# Table of density of states near the Fermi level, distance to the site's neighbours and change in volume per atom for germanium-doped crystals

Calculated density of states near the Fermi level, distance to the site's neighbours and change in volume per atom are given here for 11 germanium-doped crystals. The method is PBEsol, and the program is GPAW.

\begin{tabular}{lrrrrr}
\hline
crystal & crystal structure & defect & DOS within 0.4 eV of the Fermi level (states/eV per atom) & mean distance to neighbours (Å) & change in volume (\%) \\
\hline
TiTa3Al2C2 & P3m1 & Ge-doped, cell of 32 atoms & 0.4 & 2.370 & 3.616 \\
TaSi2 & P6\_222 & Ge-doped, cell of 27 atoms & 0.3 & 2.860 & 0.572 \\
Zr2Si & I4/mcm & Ge-doped, cell of 24 atoms & 0.6 & 2.785 & 0.390 \\
GaMo3 & Pm-3n & Ge-doped, cell of 32 atoms & 0.5 & 2.746 & -0.031 \\
Ga2SbAs & R3m & Ge-doped, cell of 28 atoms & 0.1 & 2.460 & -0.188 \\
TaNbAl6 & C2/m & Ge-doped, cell of 24 atoms & 0.2 & 2.825 & -0.211 \\
Ag & hcp & Ge-doped, cell of 36 atoms & 0.3 & 2.864 & -0.298 \\
Ti3AlC & Pm-3m & Ge-doped, cell of 40 atoms & 0.7 & 2.901 & -0.342 \\
TiNb3Al2C2 & P3m1 & Ge-doped, cell of 32 atoms & 0.4 & 2.945 & -0.426 \\
Li2Ga & Cmcm & Ge-doped, cell of 36 atoms & 0.2 & 2.872 & -0.478 \\
TiNbAlC & P-6m2 & Ge-doped, cell of 32 atoms & 0.3 & 2.934 & -0.559 \\
\hline
\end{tabular}

Of the crystals in the table, Ge-doped TiNb3Al2C2 has the largest distance to the site's neighbours, at 2.945 Å. The smallest distance to the site's neighbours belongs to Ge-doped TiTa3Al2C2, at 2.370 Å. The table shows a tendency. As the distance to the site's neighbours grows, the change in volume per atom mostly falls. The tendency fails for Ge-doped TaSi2 and Ge-doped Ga2SbAs. The distance to the site's neighbours is 2.860 Å for Ge-doped TaSi2 and 2.460 Å for Ge-doped Ga2SbAs. The change in volume per atom is 0.572 % for Ge-doped TaSi2 and −0.188 % for Ge-doped Ga2SbAs, so that of Ge-doped TaSi2 is larger. Crystals that contain niobium number 3. Their distance to the site's neighbours averages 2.901 Å. The rest average 2.732 Å.